Table of mean nearest-neighbour distance and band gap for crystals of four elements

Calculated mean nearest-neighbour distance and band gap (method revTPSS, code VASP 6.6.1) are tabulated for 9 crystals of four elements.

```
crystal              mean nearest-neighbour distance (Å)  band gap (eV)
CaFeSO (Cmc2_1)                                     2.08          0.306
Nb4Fe4SbAs3 (P-43m)                                 2.47          0.526
Ba2TaBiO6 (R-3)                                     2.19          2.534
Ca2ZrTiO6 (P4/mmm)                                  2.12          1.754
Hg3TeSeS (Imm2)                                     2.68          0.000
Nb3Co3Ru5Mo (Pmm2)                                  2.63          0.000
MnFeNiPt (P4mm)                                     2.53          0.000
Pb6Te2Se3S (Cm)                                     3.00          0.230
ZrIr2MoSi2 (Pmc2_1)                                 2.48          0.000
```

Across the table, the band gap largely falls as the mean nearest-neighbour distance rises. The trend does not hold for Pb6Te2Se3S compared with MnFeNiPt. With a mean nearest-neighbour distance of 3.00 Å against 2.53 Å, Pb6Te2Se3S still has the larger band gap, 0.230 eV against 0.000 eV. In the table, CaFeSO has the smallest mean nearest-neighbour distance, 2.08 Å, and Pb6Te2Se3S the largest, 3.00 Å.